Each of the 19 films that contain cobalt in the table was calculated with PBE in VASP, and the columns give the net spin moment per atom, density of states near the Fermi level and work function that came out.

| crystal | crystal structure | film | net moment per atom (μB) | DOS within 0.2 eV of the Fermi level (states/eV per atom) | work function (eV) |
|---|---|---|---|---|---|
| Co4Ir(100) | C2/m | 10.9 Å | 1.43 | 1.4 | 4.576 |
| Ta2CoMo(110) | Heusler | 4.5 Å | 0.00 | 1.3 | 4.359 |
| CoNiPd(100) | I4mm | 5.3 Å | 0.97 | 1.3 | 4.568 |
| Nb3Co8(100) | C2/m | 8.0 Å | 0.51 | 1.3 | 4.254 |
| Co6Pd(100) | C2/m | 12.6 Å | 1.53 | 1.1 | 4.620 |
| TiCo2Pt(110) | – | 8 Å, Pt at the surface | 0.54 | 1.1 | 4.898 |
| CoAg(11-20) | R-3m | 8.1 Å | 0.87 | 1.1 | 4.155 |
| Al2CoCuRu2(100) | Cmmm | 4.1 Å | 0.48 | 1.1 | 4.550 |
| CoAu(110) | P4/mmm | 3.9 Å | 1.00 | 1.1 | 5.068 |
| Fe2Co(001) | Fmmm | 6.0 Å | 2.42 | 1.0 | 4.734 |
| MnFe6Co(010) | – | 8 Å, Mn at the surface | 2.53 | 1.0 | 4.681 |
| MnCoGe(11-20) | P6_3/mmc | 4.1 Å | 1.42 | 0.8 | 4.522 |
| ScTaCo2(110) | P4/mmm | 13.1 Å | 0.23 | 0.8 | 3.908 |
| Hf2CoNiSi2(110) | – | 8 Å, Ni at the surface | 0.00 | 0.8 | 3.861 |
| Al2Co(10-10) | P-3m1 | 7.1 Å | 0.47 | 0.8 | 4.128 |
| Co2CuAg(110) | P4mm | 7.6 Å | 0.84 | 0.7 | 4.461 |
| BaCoCuAs2(100) | I-4m2 | 4.1 Å | 0.03 | 0.7 | 4.264 |
| TiCo2Sn(110) | Heusler | 6.5 Å | 0.01 | 0.6 | 4.321 |
| TiV3Co3Si2(110) | – | 12 Å, Ti at the surface | 0.08 | 0.4 | 4.114 |

For the 3 crystals that contain titanium, the net spin moment per atom averages 0.21 μB, compared with 0.92 μB for all the others. If you compare two crystals from the table, the one with the larger net spin moment per atom usually also has the larger work function. An example that breaks the trend is MnCoGe(11-20), which has a larger net spin moment per atom than TiCo2Pt(110) (1.42 μB and 0.54 μB) but a work function that is smaller (4.522 eV and 4.898 eV).